Calculations with r2SCAN, run in the unnamed code, provide the ionisation energy and electron affinity of the 9 sheets that contain sulfur in the table below. Before these calculations, the crystal structures were relaxed with PBE+D3(BJ).

```
crystal	form	ionisation energy (eV)	electron affinity (eV)
MgTiP2S6	2 layers	4.673	4.4
GeSeS	4 layers	5.920	5.8
Hf2Se3S	3 layers	5.891	5.1
In2SeS	2 layers	6.234	4.6
TiSnS4	2 layers	6.675	6.5
Sb2TeSeS	3 layers	5.384	4.7
SnS2	2 layers	7.045	5.3
NiPS3	single layer	5.644	4.8
WMoS4	2 layers	5.539	4.2
```

The lowest ionisation energy belongs to MgTiP2S6 (4.673 eV), the highest ionisation energy to SnS2 (7.045 eV). Crystals with a larger electron affinity mostly have a higher ionisation energy as well. The tendency does not hold for Hf2Se3S and In2SeS. Although Hf2Se3S has a larger electron affinity (5.1 eV against 4.6 eV), its ionisation energy is lower than that of In2SeS (5.891 eV against 6.234 eV).